## Calculated maximum gap near the Fermi level and substitution energy of niobium-doped crystals that contain oxygen

Here we give the maximum gap near the Fermi level and substitution energy of 10 niobium-doped crystals that contain oxygen. The values come from PBE calculations in Quantum ESPRESSO 7.5.

| crystal | crystal structure | defect | max. gap near the Fermi level (eV) | substitution energy (eV) |
|---|---|---|---|---|
| Zr3HfO8 | P-4m2 | Nb-doped, cell of 48 atoms | 3.35 | 3.305 |
| Zr3GeO8 | I-42m | Nb-doped, cell of 24 atoms | 3.16 | 3.216 |
| Li2HfWO6 | R3 | Nb-doped, cell of 40 atoms | 2.77 | 2.771 |
| Zr2SeO3 | Pmm2 | Nb-doped, cell of 24 atoms | 1.32 | 2.245 |
| BaTiO3 | R3m | Nb-doped, cell of 35 atoms | 2.03 | 1.267 |
| MgTa2O6 | P4_2/mnm | Nb-doped, cell of 36 atoms | 2.74 | 0.712 |
| KNaTa2O6 | P4/mmm | Nb-doped, cell of 30 atoms | 2.03 | 0.705 |
| LiTaO3 | R3c | Nb-doped, cell of 40 atoms | 3.64 | 0.663 |
| ZrHfGe2O8 | I-4 | Nb-doped, cell of 24 atoms | 3.21 | -1.981 |
| LiSn2SbO6 | R3 | Nb-doped, cell of 30 atoms | 1.24 | -2.855 |

Knowing the maximum gap near the Fermi level of a crystal here does not tell us much about its substitution energy. Of all crystals here, Nb-doped LiTaO3 has the largest maximum gap near the Fermi level. Its value is 3.64 eV. The smallest maximum gap near the Fermi level belongs to Nb-doped LiSn2SbO6, with 1.24 eV. All defects here carry no charge. The energies assume that atoms are exchanged with the pure elements.